**Computed band gap and maximum atomic spin moment for crystals of three elements**

Below are 16 crystals of three elements. Their band gap and maximum atomic spin moment were calculated with PBE0. The program was VASP 6.6.1. The structures used here come from an earlier relaxation with PBE. The mean atomic mass is not a result of the calculations. It follows from the formula.

| crystal | band gap (eV) | mean atomic mass (u) | max. spin moment of an atom (μB) |
|---|---|---|---|
| Gd2TeO2 (I4/mmm) | 2.4 | 95 | 6.851 |
| KNiF3 (cubic perovskite) | 6.0 | 31 | 1.828 |
| LiCoF4 (I4_1/amd) | 4.6 | 24 | 3.246 |
| MnCdTe2 (Pmmm) | 0.0 | 106 | 4.468 |
| MnCdSe2 (R3m) | 2.1 | 81 | 4.529 |
| BiFeO3 (R3c) | 4.0 | 63 | 4.132 |
| CoNiF4 (Cmmm) | 5.5 | 32 | 2.781 |
| K2NiF4 (I4/mmm) | 7.1 | 30 | 1.774 |
| ErNbO4 (Cmmm) | 4.6 | 54 | 2.953 |
| V2Mn2O7 (C2/m) | 2.0 | 29 | 4.477 |
| LiMnO2 (Pmmn) | 4.1 | 23 | 3.702 |
| Mn3CdSe4 (P3m1) | 2.3 | 74 | 4.543 |
| ZnCr2O4 (spinel) | 4.9 | 33 | 2.903 |
| MgMnTe2 (P-4m2) | 3.9 | 84 | 4.463 |
| LiFeF4 (I4_1/amd) | 5.1 | 23 | 4.352 |
| MnAs2O6 (P-31m) | 3.5 | 33 | 4.622 |

No crystal in the table has a maximum atomic spin moment above that of Gd2TeO2, which is 6.851 μB. No crystal has one below that of K2NiF4, which is 1.774 μB. As a rule, a larger band gap goes with a smaller maximum atomic spin moment in this table. Compare Gd2TeO2 with MnCdTe2. Gd2TeO2 has a band gap of 2.4 eV, MnCdTe2 one of 0.0 eV. Still, Gd2TeO2 has a larger maximum atomic spin moment, with 6.851 μB against 4.468 μB. Averaged over the 3 crystals that contain nickel, the maximum atomic spin moment is 2.128 μB. Averaged over the others, it is 4.249 μB.